Maximum gap near the Fermi level and distance to the site's neighbours computed for a set of point defects in crystals that contain antimony

The table lists maximum gap near the Fermi level and distance to the site's neighbours for 11 point defects in crystals that contain antimony, calculated with PBE in VASP 6.6.1.

| crystal | crystal structure | defect | max. gap near the Fermi level (eV) | mean distance to neighbours (Å) |
|---|---|---|---|---|
| Ca3SbN | Pm-3m | Te-doped, cell of 35 atoms | 0.48 | 3.4897 |
| ScBiSb2Te3Se3 | – | Pb-doped, sheet, cell of 20 atoms | 0.82 | 3.1441 |
| BiSbTe3 | – | Se-doped, sheet, cell of 20 atoms | 0.77 | 2.8762 |
| Al3In3SbAs5 | Cm | 11.1% Zn | 0.26 | 2.5167 |
| Al3GaSb2As2 | Fmm2 | Si-doped, cell of 32 atoms | 0.26 | 2.5547 |
| ScAlSb2 | R3m | Ca-doped, cell of 28 atoms | 0.80 | 3.0989 |
| K2NbSbO6 | Fm-3m | Hf-doped, cell of 40 atoms | 1.90 | 2.0719 |
| Sb2Te3 | – | 4.76% Br, sheet | 0.54 | 3.2879 |
| NbFeSb | half-Heusler | Ti-doped, cell of 24 atoms | 0.49 | 2.6010 |
| Sb4Te3S3 | – | Ge-doped, sheet, cell of 20 atoms | 0.68 | 2.3615 |
| Al4Sb2AsP | R3m | Ge-doped, cell of 32 atoms | 0.65 | 2.4857 |

Sorting the crystals by maximum gap near the Fermi level does not bring any clear order into their distances to the site's neighbours. Among these crystals, Te-doped Ca3SbN has the largest distance to the site's neighbours, 3.4897 Å, and Hf-doped K2NbSbO6 has the smallest, 2.0719 Å.